### Table of formation energy, volume per atom and density: crystals that contain tin

This table holds the formation energy, volume per atom and density of 14 crystals that contain tin, calculated with LDA in SIESTA. I did not calculate the mean atomic mass. It is fixed by the formula of each crystal.

| crystal | structure | formation energy (eV/atom) | volume per atom (Å³) | mean atomic mass (u) | density (g/cm³) |
|---|---|---|---|---|---|
| TiSnSe4 | P3m1 | −0.727 | 23.05 | 80 | 5.793 |
| GeSnSe2O2 | Cmmm | −0.765 | 17.23 | 64 | 6.124 |
| ZnSnO2 | P2_1/m | −1.467 | 14.44 | 54 | 6.211 |
| SiSn3C4 | P3m1 | 0.786 | 14.32 | 54 | 6.264 |
| MoSn2Se6 | R-3 | −0.373 | 23.61 | 90 | 6.308 |
| HfSnSe2S2 | P-3m1 | −0.957 | 22.76 | 87 | 6.315 |
| GeSnTe2 | P4/mmm | −0.168 | 28.37 | 112 | 6.534 |
| Cd4SnTe2S3 | I4mm | −0.481 | 22.75 | 92 | 6.714 |
| Nb2WSnSe8 | Imm2 | −0.520 | 22.09 | 93 | 7.018 |
| SnPbSbH | Amm2 | 0.187 | 22.36 | 112 | 8.331 |
| AuSn4 | Ccce | −0.088 | 24.58 | 134 | 9.078 |
| SnPb | F222 | 0.052 | 28.73 | 163 | 9.418 |
| Ta4Ge3Sn2C3 | P3m1 | 0.544 | 17.58 | 101 | 9.563 |
| SnPb | CsCl type | 0.037 | 27.81 | 163 | 9.732 |

I get the largest volume per atom for SnPb (F222), at 28.73 Å³, and the smallest volume per atom for SiSn3C4, at 14.32 Å³. As a rule in this table, a higher mean atomic mass goes together with a larger volume per atom. I note Ta4Ge3Sn2C3 against TiSnSe4 as an exception: the mean atomic mass is 101 u vs. 80 u, so the mean atomic mass of Ta4Ge3Sn2C3 is higher, while its volume per atom, 17.58 Å³, is smaller than the 23.05 Å³ I get for TiSnSe4. SnPbSbH and MoSn2Se6 also go against the trend: SnPbSbH has the higher mean atomic mass (112 u against 90 u), yet its volume per atom is smaller, 22.36 Å³ against 23.61 Å³ for MoSn2Se6. Averaged over the 3 crystals that contain lead, the volume per atom is 26.30 Å³. For the rest it is 20.98 Å³.

With LDA the volumes usually come out slightly smaller than measured, and the densities slightly too high as a result.